Table of effective hole mass and effective electron mass: crystals that contain magnesium

This table holds calculated effective hole mass and effective electron mass for 13 crystals that contain magnesium. The calculations were done in FLEUR MaX-R8.1 at the LDA (VWN) level. Before these calculations, all structures were relaxed with PBEsol. The mean atomic mass column needs no calculation, since it follows from the formula alone.

```
crystal           mean atomic mass (u)  hole mass (mₑ)  electron mass (mₑ)
CaMg2Bi2 (P-3m1)                   101            0.09                0.04
MgTe (wurtzite)                     76            0.43                0.16
MgZnSeS (P3m1)                      50            0.49                0.16
CaMg2Sb2 (P-3m1)                    66            0.20                0.29
Mg2ZnO3 (P-3m1)                     27            1.08                0.31
MgBeSe2 (R-3m)                      48            0.42                0.31
BaMg2Sb2 (P-3m1)                    86            0.22                0.32
Mg3P2 (P-3m1)                       27            0.29                0.33
MgS (rock salt)                     28            0.48                0.34
Mg3ZnS2O2 (Cmmm)                    29            1.20                0.36
MgAl2C2 (P-3m1)                     20            0.62                0.37
MgTiO3 (R3m)                        24            1.47                0.43
MgGeO2 (R-3m)                       32            0.51                0.52
```

There is a tendency for the mean atomic mass to be lower when the effective hole mass is larger. The tendency does not hold for MgZnSeS and Mg3P2. With 0.49 mₑ against 0.29 mₑ, MgZnSeS has the larger effective hole mass, but with 50 u against 27 u, its mean atomic mass is higher. No crystal in the table exceeds the effective hole mass of MgTiO3, which is 1.47 mₑ, and none falls below that of CaMg2Bi2, which is 0.09 mₑ. If we separate the 4 crystals that contain oxygen from the rest, their mean effective hole mass is 1.06 mₑ, against 0.36 mₑ for the rest.